### Calculated density and volume per atom of crystals with the wurtzite structure

For 6 crystals with the wurtzite structure, we calculated the density and volume per atom with OLYP, using GPAW 26.7.0, and the results are collected in the table below. The mean atomic mass listed here is fixed by the formula and is therefore not an outcome of the calculations.

```
crystal,density (g/cm³),volume per atom (Å³),mean atomic mass (u)
InAs,5.198,30.3,94.87
GaAs,4.914,24.4,72.32
CdS,4.438,27.0,72.23
GaP,3.869,21.6,50.35
GaN,5.698,12.2,41.87
SiC,3.171,10.5,20.05
```

The volume per atom ranges from 10.5 Å³ for SiC up to 30.3 Å³ for InAs. Crystals with a higher mean atomic mass tend to have a larger volume per atom as well. An exception is GaAs: its mean atomic mass is higher than that of CdS (72.32 u against 72.23 u), yet its volume per atom is smaller (24.4 Å³ against 27.0 Å³). The series GaN 12.2 Å³, GaP 21.6 Å³, GaAs 24.4 Å³ differs only in one element, which descends its group, and the volume per atom rises with each step.